## Table of minimum direct gap and electron affinity for films that contain scandium

We computed the minimum direct gap and electron affinity of 10 films that contain scandium at the HSE06 level in VASP, and the table gathers the values. The geometries used throughout were relaxed beforehand with PBE, a different method from the one used for the properties.

```
crystal            crystal structure                    film  minimum direct gap (eV)  electron affinity (eV)
ScAuSn(110)             half-Heusler                   4.6 Å                      0.8                   3.444
ScInS3(010)                       Cm                   7.6 Å                      2.5                   4.521
Sc3Al2InN6(11-20)                  –  9 Å, In at the surface                      1.5                   2.889
Ba2ScTaS6(11-20)                 R-3                  10.6 Å                      1.7                   4.710
ScSnSe2I(100)                  I-4m2                   9.0 Å                      2.1                   4.082
La2YSc2InN6(010)                   –  7 Å, La at the surface                      1.1                   1.487
KScBr4(010)                     Cmmm                   5.3 Å                      4.1                   3.334
ScInN2(110)                   P4/mmm                   9.2 Å                      1.4                   3.515
Y2ScAlN4(11-20)                  R3m                   8.2 Å                      1.6                   2.005
ScAlN2(11-20)                   P3m1                   5.0 Å                      2.8                   2.198
```

We find no clear relation between the electron affinity and the minimum direct gap in this table. The electron affinity is largest for Ba2ScTaS6(11-20) (4.710 eV) and smallest for La2YSc2InN6(010) (1.487 eV).